### The maximum zone-centre phonon frequency without LO shift and minimum optical phonon frequency of crystals that contain cobalt as calculated

Below are 11 crystals that contain cobalt with their maximum zone-centre phonon frequency without LO shift and minimum optical phonon frequency. All values are calculated, with PET-OMat-S in UPET.

```
crystal,"max. phonon at Γ, no LO shift (cm⁻¹)",min. optical phonon at Γ (cm⁻¹)
TiCo2Bi (Heusler),176,93
Co3Ru (C2/m),237,115
Fe3CoCuPd (Amm2),256,133
MnCoNi2 (Pmmm),268,134
Co2NiRh (Pmm2),272,126
Ti3CoPd2Ge3 (Amm2),277,61
Co2AgPd2Si5 (P4mm),346,-52
NbAl2Co8W (P3m1),397,-50
Co5Ni3Si2Ge2 (Pmm2),413,-92
Ti2TaCoSi4 (Pmmm),428,-174
Co8GeN (P-42m),734,-64
```

The minimum optical phonon frequency ranges from −174 cm⁻¹ for Ti2TaCoSi4 to 134 cm⁻¹ for MnCoNi2. In most pairs of crystals, the one with the higher maximum zone-centre phonon frequency without LO shift has the lower minimum optical phonon frequency. I note MnCoNi2 and TiCo2Bi as one departure from the rule. The maximum zone-centre phonon frequency without LO shift of MnCoNi2 (268 cm⁻¹) is higher than that of TiCo2Bi (176 cm⁻¹), and still its minimum optical phonon frequency, 134 cm⁻¹, is higher than 93 cm⁻¹. Averaged over the 3 crystals that contain silicon, the minimum optical phonon frequency is −106 cm⁻¹. For the rest it is 68 cm⁻¹. Where the table gives a phonon frequency below zero, the frequency is in fact imaginary. I take this to mean that the structure is not stable in this form. These results say nothing about whether each crystal can be made. Some of the crystals have so far been described only on paper.